### Elastic constant C44, transverse speed of sound and Young's modulus for crystals that contain nickel: calculated values

The table below gives the elastic constant C44, transverse speed of sound and Young's modulus of 20 crystals that contain nickel, as calculated with PBEsol in VASP 6.6.1.

```
crystal        structure  C44 (GPa)  transverse speed of sound (km/s)  Young's modulus (GPa)
NiCu7              Fm-3m      100.7                               2.6                  171.5
TiNi2        cubic Laves      111.9                               3.6                  251.1
TaNbNi2           P4/mmm      113.4                               2.1                  148.8
NiIrRu2            P-6m2      111.8                               3.2                  387.8
Ni6Cu2C            Fm-3m       91.2                               2.9                  200.3
VNiSb       half-Heusler       51.4                               2.6                  139.7
Al3NiCu            P-3m1       86.9                               4.2                  211.7
CoNiPd              P3m1       83.4                               3.0                  249.9
ZnNi2Pb          Heusler       30.0                               1.3                   56.3
NiPt2Ru           P4/mmm      150.3                               2.8                  338.1
LuNiP       half-Heusler       47.5                               2.5                  145.2
NiPd2Sn           P4/mmm       84.5                               2.6                  192.4
Ni3Pt         Cu3Au type      142.1                               2.8                  268.4
NiRh2              P-3m1      127.5                               3.5                  360.0
MgNi2Sb          Heusler       74.5                               2.5                  125.1
NiRh3              P-6m2       77.8                               3.0                  280.7
Co3NiSi3Ge            R3       97.2                               3.8                  269.8
MgNi3C             Pm-3m       40.9                               3.1                  173.6
NiSiGe      half-Heusler       50.4                               2.6                  113.0
NiIr              P4/mmm      205.0                               2.9                  377.3
```

A tendency can be seen for the Young's modulus to be higher where the elastic constant C44 is higher. Against this tendency, TaNbNi2 has a higher elastic constant C44 than NiRh3 (113.4 GPa against 77.8 GPa) and still a lower Young's modulus (148.8 GPa against 280.7 GPa).

Of all crystals listed, NiIrRu2 has the highest Young's modulus, at 387.8 GPa, and ZnNi2Pb the lowest, at 56.3 GPa. Similar values of elastic constant C44, 113.4 GPa for TaNbNi2 and 111.8 GPa for NiIrRu2, go here with clearly different Young's moduli: 148.8 GPa and 387.8 GPa.